Computed lattice parameter a, longitudinal speed of sound and transverse speed of sound for crystals of the Cu3Au type that contain platinum

The following table gives the lattice parameter a, longitudinal speed of sound and transverse speed of sound of 11 crystals of the Cu3Au type that contain platinum, as calculated with SevenNet-0 in SevenNet 0.13.0.

```
crystal,a (Å),longitudinal speed of sound (km/s),transverse speed of sound (km/s)
Fe3Pt,3.7399,4.1,1.60
NiPt3,3.8763,4.2,1.89
FePt3,3.8817,4.3,1.76
MnPt3,3.9342,4.0,1.56
TiPt3,3.9531,4.3,1.83
Pd3Pt,3.9572,4.1,1.83
PdPt3,3.9695,3.9,1.63
ScPt3,4.0083,3.8,1.61
InPt3,4.0534,3.8,1.48
YPt3,4.1295,3.8,1.68
ThPt3,4.2412,3.6,1.45
```

Among these crystals, ThPt3 had the lowest transverse speed of sound (1.45 km/s) and NiPt3 the highest (1.89 km/s). A tendency was apparent for the transverse speed of sound to be higher in crystals whose longitudinal speed of sound was higher. A comparison of Fe3Pt and YPt3 gave a contrary result: Fe3Pt had a higher longitudinal speed of sound (4.1 km/s, against 3.8 km/s for YPt3), but its transverse speed of sound was lower (1.60 km/s, against 1.68 km/s).